For 12 crystals of space group P1 that contain nitrogen, the lattice parameter b, density and formation energy were computed with PET-OMat-S in UPET 0.3.1. The table shows them.

| crystal | b (Å) | density (g/cm³) | formation energy (eV/atom) |
|---|---|---|---|
| YSc2AlN4 | 6.4499 | 4.55 | −1.60 |
| YSc2GaN4 | 6.4634 | 5.15 | −1.37 |
| YSc2InN4 | 6.5944 | 5.70 | −1.32 |
| ZrHf2Si3N8 | 5.8003 | 6.42 | −1.19 |
| Mg4Si3GeN8 | 5.3711 | 3.41 | −1.08 |
| Sc2Al2GaInN6 | 6.9137 | 5.41 | −0.93 |
| Si9Ge3N16 | 7.9209 | 3.69 | −0.90 |
| Al2GaInN4 | 5.6124 | 5.05 | −0.81 |
| Si2GeN4 | 7.9456 | 3.87 | −0.81 |
| Al3In5N8 | 5.9000 | 5.78 | −0.48 |
| Zn4Si2GeSnN8 | 5.4970 | 5.53 | −0.47 |
| Ga6AsP3N2 | 6.3642 | 4.81 | −0.34 |

In this table the formation energy and the lattice parameter b show no clear relation. The lattice parameter b ranges from 5.3711 Å for Mg4Si3GeN8 to 7.9456 Å for Si2GeN4.